## Calculated band gap, maximum zone-centre phonon frequency without LO shift, minimum optical phonon frequency and formation energy of crystals that contain lead

For 8 crystals that contain lead, the band gap, maximum zone-centre phonon frequency without LO shift, minimum optical phonon frequency and formation energy were calculated with r2SCAN using the unnamed plane-wave code. The results are given in the table below.

```
crystal,band gap (eV),"max. phonon at Γ, no LO shift (cm⁻¹)",min. optical phonon at Γ (cm⁻¹),formation energy (eV/atom)
CsRbPb2I6 (Pmn2_1),2.853,117,16.6,-1.3373
Si3Ge2PbC2 (P3m1),0.000,736,55.6,0.2240
Sr4SnPbO8 (C2/m),2.581,704,-54.2,-2.4310
LiPbN (P4_2/mmc),0.000,750,-155.1,0.1933
LiPbP (P4_2/mmc),0.000,589,-126.5,-0.2041
TaPb2BiO6 (I4/m),1.682,777,-128.0,-1.8531
MgPb3Te2Se2 (R3m),0.836,212,35.5,-0.7138
MgNb2Pb3O9 (P-3m1),3.109,827,-104.7,-2.2916
```

When the crystals were compared pairwise, the one with the higher formation energy usually had the smaller band gap. For CsRbPb2I6 and Sr4SnPbO8, the relation was reversed: CsRbPb2I6 had the higher formation energy (-1.3373 eV/atom, compared with -2.4310 eV/atom), yet its band gap (2.853 eV) was larger than that of Sr4SnPbO8 (2.581 eV).

Negative values in the table denote imaginary phonon frequencies, which indicated that the structure was not stable in this form.